# Maximum gap near the Fermi level and distance to the site's neighbours across bromine-doped crystals

This page collects 12 bromine-doped crystals together with their maximum gap near the Fermi level and distance to the site's neighbours, which we calculated with PBE using the unnamed code.

```
crystal,crystal structure,defect,max. gap near the Fermi level (eV),mean distance to neighbours (Å)
CdTe,wurtzite,"Br-doped, cell of 36 atoms",0.6,2.9991
Cd3SeS2,I-4m2,"Br-doped, cell of 30 atoms",0.8,2.9088
WSeS,–,"Br-doped, sheet, cell of 36 atoms",1.5,2.6572
Ga2S3,Cc,"Br-doped, cell of 30 atoms",1.2,2.5031
ScCl3,–,"Br-doped, sheet, cell of 32 atoms",3.6,2.6618
MnS,R-3m,"Br-doped, cell of 28 atoms",0.9,2.8314
InTe,–,"Br-doped, sheet, cell of 36 atoms",1.1,2.9138
Mg3Zn2O5,R-3m,"Br-doped, cell of 40 atoms",2.1,2.4674
Cd6Te2SeS3,P31m,"Br-doped, cell of 36 atoms",0.3,3.0078
Ge3PbTe2SeS,Pm,"Br-doped, cell of 32 atoms",0.5,3.1470
Ge4Te3S,Cm,"Br-doped, cell of 32 atoms",0.4,2.9826
Sb2Te3,–,"Br-doped, sheet, cell of 35 atoms",0.6,3.1198
```

The distance to the site's neighbours and the maximum gap near the Fermi level broadly move in opposite directions here, with a larger distance to the site's neighbours typically paired with a smaller maximum gap near the Fermi level. The tendency does not hold for Br-doped Sb2Te3 and Br-doped Ge4Te3S. Although the distance to the site's neighbours of Br-doped Sb2Te3 is larger (3.1198 Å against 2.9826 Å), its maximum gap near the Fermi level is larger than that of Br-doped Ge4Te3S (0.6 eV against 0.4 eV). Br-doped ScCl3 and Br-doped Ga2S3 also go against the tendency. The distance to the site's neighbours of Br-doped ScCl3 is larger at 2.6618 Å, compared with 2.5031 Å for Br-doped Ga2S3, but its maximum gap near the Fermi level is larger, 3.6 eV against 1.2 eV. A similar distance to the site's neighbours does not guarantee a similar maximum gap near the Fermi level, as Br-doped WSeS and Br-doped ScCl3 show. Their distance to the site's neighbours values are 2.6572 Å and 2.6618 Å, but their maximum gap near the Fermi level values are 1.5 eV and 3.6 eV.